This table holds calculated distance to the site's neighbours, substitution energy and change in volume per atom for 9 germanium-doped crystals that contain antimony, obtained with LDA in CP2K.

```json
[
  {"crystal": "Al4Sb2AsP", "crystal structure": "R3m", "defect": "Ge-doped, cell of 32 atoms", "mean distance to neighbours (Å)": 2.437, "substitution energy (eV)": 1.49, "change in volume (%)": 0.6},
  {"crystal": "Al2SbAs", "crystal structure": "P-4m2", "defect": "Ge-doped, cell of 32 atoms", "mean distance to neighbours (Å)": 2.450, "substitution energy (eV)": 1.46, "change in volume (%)": 0.1},
  {"crystal": "Al5InSb6", "crystal structure": "Pm", "defect": "Ge-doped, cell of 24 atoms", "mean distance to neighbours (Å)": 2.466, "substitution energy (eV)": 0.93, "change in volume (%)": -1.9},
  {"crystal": "Ga2InBi2Sb", "crystal structure": "P3m1", "defect": "Ge-doped, cell of 24 atoms", "mean distance to neighbours (Å)": 2.768, "substitution energy (eV)": 0.73, "change in volume (%)": 1.0},
  {"crystal": "Zr2CuSb3", "crystal structure": "P-4m2", "defect": "Ge-doped, cell of 24 atoms", "mean distance to neighbours (Å)": 2.758, "substitution energy (eV)": 0.71, "change in volume (%)": -1.3},
  {"crystal": "Sb2AsS2", "crystal structure": "C2/m", "defect": "Ge-doped, cell of 30 atoms", "mean distance to neighbours (Å)": 2.604, "substitution energy (eV)": 0.69, "change in volume (%)": -0.2},
  {"crystal": "GaIn2SbAs2", "crystal structure": "P3m1", "defect": "Ge-doped, cell of 24 atoms", "mean distance to neighbours (Å)": 2.506, "substitution energy (eV)": 0.54, "change in volume (%)": -0.7},
  {"crystal": "Mg4InSb", "crystal structure": "R-3m", "defect": "Ge-doped, cell of 24 atoms", "mean distance to neighbours (Å)": 2.836, "substitution energy (eV)": 0.20, "change in volume (%)": -2.7},
  {"crystal": "AlBSb2", "crystal structure": "R3m", "defect": "Ge-doped, cell of 28 atoms", "mean distance to neighbours (Å)": 2.720, "substitution energy (eV)": -0.86, "change in volume (%)": 3.6}
]
```

The substitution energy ranged from -0.86 eV for Ge-doped AlBSb2 to 1.49 eV for Ge-doped Al4Sb2AsP. On the whole, the distance to the site's neighbours fell as the substitution energy rose, though not in every case. This did not hold for Ge-doped Ga2InBi2Sb and Ge-doped GaIn2SbAs2. Ge-doped Ga2InBi2Sb had a higher substitution energy (0.73 eV, against 0.54 eV for Ge-doped GaIn2SbAs2), and yet its distance to the site's neighbours was larger: 2.768 Å against 2.506 Å. Averaged over the 4 crystals that contain arsenic, the substitution energy was 1.04 eV, compared with 0.34 eV for the others. All defects were treated as neutral, with energies referred to exchange of atoms with the pure elements.